Table lists 8 crystals of space group P2_1/m that contain oxygen with lattice parameter c, minimum direct gap and mean nearest-neighbour distance, calculated with r2SCAN+D3(BJ) in VASP.

| crystal | c (Å) | minimum direct gap (eV) | mean nearest-neighbour distance (Å) |
|---|---|---|---|
| ScHO2 | 5.547 | 4.720 | 1.5340 |
| CdSnO2 | 7.750 | 1.182 | 2.1138 |
| SbPO4 | 5.058 | 5.003 | 1.6099 |
| ZnSnO2 | 7.360 | 1.702 | 2.0326 |
| SbAsO4 | 5.319 | 3.967 | 1.7452 |
| AgCNO | 5.596 | 3.457 | 1.4249 |
| MgSnO2 | 7.434 | 2.639 | 2.0221 |
| V2O5 | 7.042 | 2.058 | 1.6982 |

Where the minimum direct gap is larger, the mean nearest-neighbour distance is mostly smaller. Counterexample: minimum direct gap of SbPO4 is larger than that of AgCNO (5.003 eV, 3.457 eV), yet the mean nearest-neighbour distance of SbPO4 is larger (1.6099 Å, 1.4249 Å). CdSnO2 has the largest mean nearest-neighbour distance in the table, 2.1138 Å. AgCNO has the smallest, 1.4249 Å.